### Calculated volume per atom and minimum direct gap for crystals that contain gold

For 19 crystals that contain gold, the volume per atom and minimum direct gap given here were computed at the PBE level using VASP.

| crystal | volume per atom (Å³) | minimum direct gap (eV) |
|---|---|---|
| Cs2InAuBr6 (I4/mmm) | 37.99 | 1.441 |
| Au2BiSbS4 (Cc) | 33.87 | 1.588 |
| Na3AuI4 (R-3m) | 33.00 | 1.431 |
| CsCuAuCl3 (Ama2) | 31.62 | 1.133 |
| K2YAuCl6 (Fm-3m) | 30.68 | 2.515 |
| AlAuAsI (R3m) | 28.44 | 0.875 |
| RbAuC2N2 (R-3) | 27.28 | 3.375 |
| Na3Ag3Au2Se4 (Cm) | 26.97 | 0.701 |
| RbAu3O2 (P-3m1) | 26.94 | 1.902 |
| Au2S (Cmcm) | 26.04 | 0.509 |
| KAuC2N2 (R-3) | 24.12 | 2.956 |
| TlAu3O2 (P-3m1) | 22.55 | 1.233 |
| AlAuS2 (P6_3/mmc) | 19.83 | 1.866 |
| TlAu7O4 (C2/m) | 19.73 | 0.682 |
| LaAuO2 (P6_3/mmc) | 19.67 | 2.729 |
| KAuO5 (Ibam) | 17.66 | 1.783 |
| YAuO2 (P6_3/mmc) | 16.82 | 2.776 |
| ScAuO2 (R-3m) | 14.18 | 2.009 |
| Li2AgAuPd2O4 (Pmm2) | 12.86 | 0.609 |

- In this set of crystals, the volume per atom shows no clear dependence on the minimum direct gap.
- For the 3 entries that contain potassium, the minimum direct gap averages 2.418 eV. The corresponding mean for the other entries is 1.554 eV.
- The minimum direct gap is largest for RbAuC2N2 and smallest for Au2S, with values of 3.375 eV and 0.509 eV respectively.